For 10 crystals with the wurtzite structure, we calculated the effective electron mass and estimated Vickers hardness with LDA in CP2K, and the results are gathered in the table below.

<table>
<tr><th>crystal</th><th>electron mass (mₑ)</th><th>estimated Vickers hardness (GPa)</th></tr>
<tr><td>BP</td><td>0.331</td><td>26.0</td></tr>
<tr><td>AlP</td><td>0.308</td><td>7.2</td></tr>
<tr><td>InP</td><td>0.048</td><td>5.0</td></tr>
<tr><td>SiSn</td><td>0.121</td><td>6.6</td></tr>
<tr><td>SiGe</td><td>0.263</td><td>9.4</td></tr>
<tr><td>AlN</td><td>0.331</td><td>19.3</td></tr>
<tr><td>AlAs</td><td>0.293</td><td>6.3</td></tr>
<tr><td>GaP</td><td>0.174</td><td>8.4</td></tr>
<tr><td>SiC</td><td>0.336</td><td>29.9</td></tr>
<tr><td>GaN</td><td>0.179</td><td>16.8</td></tr>
</table>

Crystals with a higher estimated Vickers hardness mostly have a larger effective electron mass as well, although this is a tendency rather than a strict rule. An exception appears with GaP and AlAs. The effective electron mass of GaP is smaller (0.174 mₑ, against 0.293 mₑ for AlAs), even though GaP has the higher estimated Vickers hardness (8.4 GPa, against 6.3 GPa). The series AlN 0.331 mₑ, AlP 0.308 mₑ, AlAs 0.293 mₑ changes only one element, taken from successive rows of one group. The effective electron mass drops at every step. If we separate out the 3 crystals that contain aluminium, their effective electron mass averages 0.311 mₑ. For the rest, the average is 0.207 mₑ. Among these crystals, SiC has the largest effective electron mass, at 0.336 mₑ, and InP the smallest effective electron mass, at 0.048 mₑ.